**Calculated volume per atom, density and band gap for crystals that contain yttrium**

We look at 20 crystals that contain yttrium in this table. The volume per atom, density and band gap were calculated with r2SCAN, using VASP.

| crystal | volume per atom (Å³) | density (g/cm³) | band gap (eV) |
|---|---|---|---|
| Y3Mg3AgAu2 (Amm2) | 22.6 | 6.864 | 0.00 |
| Y4P2Se3 (P-6m2) | 27.1 | 4.461 | 0.00 |
| LaYGe4 (P6/mmm) | 22.7 | 6.319 | 0.00 |
| LiY2Pt (Heusler) | 21.8 | 7.246 | 0.00 |
| YIr (CsCl type) | 20.0 | 11.695 | 0.00 |
| YNb (R-3m) | 23.5 | 6.427 | 0.00 |
| Y3Sc4N7 (Cm) | 12.9 | 5.019 | 0.47 |
| Y2ZnP2Br2 (R3m) | 27.6 | 4.002 | 0.48 |
| YIn3N4 (P2_1/m) | 13.2 | 7.720 | 1.01 |
| Y2AlN3 (C2/m) | 13.0 | 5.253 | 1.06 |
| YScInN3 (I4mm) | 13.0 | 6.178 | 1.07 |
| Y3InN4 (Pmmm) | 14.2 | 6.393 | 1.26 |
| YAlN2 (I4_1/amd) | 11.9 | 5.039 | 1.58 |
| YAl5N6 (C2/m) | 9.4 | 4.552 | 2.42 |
| YCuO2 (R-3m) | 15.3 | 4.990 | 2.96 |
| LaY3Zr4O14 (R-3m) | 13.5 | 5.578 | 3.66 |
| Lu3Y3Ta2O14 (C2) | 13.1 | 7.952 | 3.91 |
| Na2LaYO4 (C2/m) | 14.9 | 4.700 | 4.64 |
| YSc2AlSi4O14 (C2) | 11.4 | 3.597 | 4.71 |
| LuYAl2O6 (R32) | 10.0 | 6.880 | 5.90 |

Of all crystals here, Y2ZnP2Br2 has the largest volume per atom: 27.6 Å³. YAl5N6 has the smallest volume per atom: 9.4 Å³. Crystals with a larger band gap tend to have a smaller volume per atom. The tendency does not always hold. For YCuO2 the band gap is 2.96 eV, for Y3Sc4N7 it is 0.47 eV. The volume per atom of YCuO2 is 15.3 Å³, which is larger than the 12.9 Å³ of Y3Sc4N7. Na2LaYO4 against Y2AlN3 breaks the tendency too. The band gap is 4.64 eV for Na2LaYO4 and 1.06 eV for Y2AlN3, so Na2LaYO4 has the larger band gap. Even so, Na2LaYO4 has the larger volume per atom, with 14.9 Å³ against 13.0 Å³.